**Shear modulus, longitudinal speed of sound and bulk modulus of selected crystals of space group Cmcm**

The shear modulus, longitudinal speed of sound and bulk modulus of 8 crystals of space group Cmcm were calculated with PET-OMat-S, using UPET, and are collected in the table.

\begin{tabular}{lrrr}
\hline
crystal & shear modulus (GPa) & longitudinal speed of sound (km/s) & bulk modulus (GPa) \\
\hline
ThIr & 31.04 & 3.390 & 129.1 \\
ScRe2SiC & 58.30 & 5.326 & 208.0 \\
CoNi2B3 & 115.31 & 7.632 & 269.7 \\
CoRh & 93.31 & 5.260 & 167.5 \\
Mo3B & 106.81 & 6.585 & 263.8 \\
AlCoRu & 60.38 & 5.748 & 182.2 \\
Pt3Si2 & 71.08 & 4.613 & 202.9 \\
Zr3BiN & 43.00 & 4.414 & 108.7 \\
\hline
\end{tabular}

- Where the bulk modulus is higher, the longitudinal speed of sound is mostly higher too.
- ThIr and Zr3BiN go against this: ThIr has the higher bulk modulus (129.1 GPa against 108.7 GPa), yet its longitudinal speed of sound is lower (3.390 km/s against 4.414 km/s).
- Crystals that contain cobalt (3 of them) have an average longitudinal speed of sound of 6.213 km/s, and the others one of 4.866 km/s.
- The extremes of longitudinal speed of sound are CoNi2B3 with 7.632 km/s and ThIr with 3.390 km/s.